The mean nearest-neighbour distance and formation energy of 10 crystals that contain arsenic were computed with VASP, using PBEsol, and are shown in the following table. The mean atomic mass in the table is not a result of the calculations. It follows directly from the formula.

```
crystal           structure  mean nearest-neighbour distance (Å)  mean atomic mass (u)  formation energy (eV/atom)
In12Bi2SbAs3P6           P1                                2.600                    97                     -0.0995
Al2Ga2In2Sb5As           Pm                                2.626                    92                     -0.1050
In4SbAsN2              Pmm2                                2.335                    85                      0.1748
AlGa3BiAs3             Amm2                                2.488                    84                     -0.1958
GeAs2Te2S2             Imm2                                2.453                    77                      0.0080
GaIn2BAs4                Pm                                2.315                    76                     -0.0043
SrMn2As2              P-3m1                                2.529                    69                     -0.5143
NiAs            zinc blende                                2.259                    67                      0.0733
GaIn3AsN3              Amm2                                2.124                    66                     -0.0191
CrAsO4                 Cmcm                                1.752                    32                     -1.5279
```

The formation energy ranges from -1.5279 eV/atom for CrAsO4 to 0.1748 eV/atom for In4SbAsN2. Knowing the formation energy of a crystal in this table tells little about its mean atomic mass.

These calculations say nothing about whether all of the crystals can be made, and several of them exist only on paper.